### Calculated net spin moment per atom, work function and density of states near the Fermi level of films with (110) faces

The table collects PBE results from VASP for the net spin moment per atom, work function and density of states near the Fermi level of 19 films with (110) faces.

| crystal | crystal structure | film | net moment per atom (μB) | work function (eV) | DOS within 0.2 eV of the Fermi level (states/eV per atom) |
|---|---|---|---|---|---|
| NiMoSi(110) | – | 10 Å, Mo at the surface | 0.309 | 4.753 | 1.09 |
| Al5CoNi4(110) | P4/m | 4.6 Å | 0.020 | 4.362 | 0.65 |
| MnAl2Ni(110) | P4/mmm | 7.9 Å | 0.678 | 4.635 | 0.54 |
| ZrCrRu2(110) | P4/mmm | 6.7 Å | 0.485 | 4.266 | 1.47 |
| ZnFeNiSn(110) | P4mm | 6.4 Å | 0.644 | 4.419 | 0.72 |
| Fe2Ni(110) | I4/mmm | 7.0 Å | 2.024 | 4.399 | 1.10 |
| MnCo2Ni(110) | Pmm2 | 6.1 Å | 1.883 | 4.702 | 1.25 |
| CrAu4(110) | I4/m | 9.2 Å | 0.803 | 5.010 | 0.48 |
| MnFeNi2(110) | P4mm | 3.5 Å | 2.071 | 4.542 | 1.22 |
| FeCo3B2(110) | Fmm2 | 7.3 Å | 0.921 | 4.569 | 0.93 |
| Fe3CoB2(110) | Fmm2 | 5.4 Å | 1.271 | 4.279 | 0.80 |
| Mn3Cu2Pt5Sb5(110) | – | 11 Å, Cu at the surface | 0.839 | 4.647 | 0.44 |
| Fe2Co(110) | Cmme | 3.5 Å | 2.490 | 4.284 | 0.99 |
| Fe2CoNiB2(110) | Fmm2 | 5.4 Å | 0.977 | 4.457 | 0.79 |
| FePd3(110) | Pmmm | 4.5 Å | 1.047 | 4.974 | 0.89 |
| Al6Co5Ni5Cu4(110) | – | 10 Å, Cu at the surface | 0.159 | 4.776 | 0.72 |
| FeCu3(110) | P4/mmm | 7.2 Å | 0.686 | 4.421 | 0.62 |
| MnGaFePt(110) | F-43m | 6.3 Å | 1.525 | 4.667 | 1.10 |
| MnNi(110) | P4/mmm | 12.3 Å | 2.178 | 4.552 | 0.65 |

The work function ranges from 4.266 eV for ZrCrRu2(110) to 5.010 eV for CrAu4(110). Knowing the density of states near the Fermi level of a crystal here says little about its work function.